# Crystals that contain lutetium: volume per atom and density

For 11 crystals that contain lutetium, the volume per atom and density were calculated with PET-MAD-S 1.6+D3(BJ) using UPET, and the results are given below. Mean atomic masses come from the formulas, not from the calculations.

```
crystal	structure	volume per atom (Å³)	mean atomic mass (u)	density (g/cm³)
LuYCl6	C2	29.463	60	3.4
LuSc3N4	P-43m	14.743	46	5.2
Li2LuYF8	I-4	11.524	36	5.2
NaLuS2	R-3m	21.053	66	5.2
LuAl3O6	R3	9.424	35	6.2
La4LuSc3O12	P-1	13.410	53	6.5
LuYO3	R3c	13.893	62	7.5
RbLuO2	R-3m	16.028	73	7.6
LuScInN3	Imm2	12.245	63	8.5
Lu2ScInN4	R3m	12.357	71	9.5
Lu2YN3	Immm	13.500	80	9.9
```

At 9.9 g/cm³, the density of Lu2YN3 is the highest in the table. The lowest is that of LuYCl6, at 3.4 g/cm³. The mean atomic mass and the density tend to rise together: a higher mean atomic mass usually goes with a higher density.

The tendency does not hold for LuYCl6 and LuAl3O6. Although the mean atomic mass of LuYCl6, 60 u, is higher than that of LuAl3O6, 35 u, its density of 3.4 g/cm³ is lower than the 6.2 g/cm³ of LuAl3O6. The volume per atom of LuYCl6 is 29.463 Å³, against 9.424 Å³ for LuAl3O6. This explains why LuYCl6 is the less dense crystal despite its heavier atoms, since density is mean atomic mass over volume per atom. The 4 crystals that contain nitrogen have a mean density of 8.3 g/cm³, the others one of 5.9 g/cm³.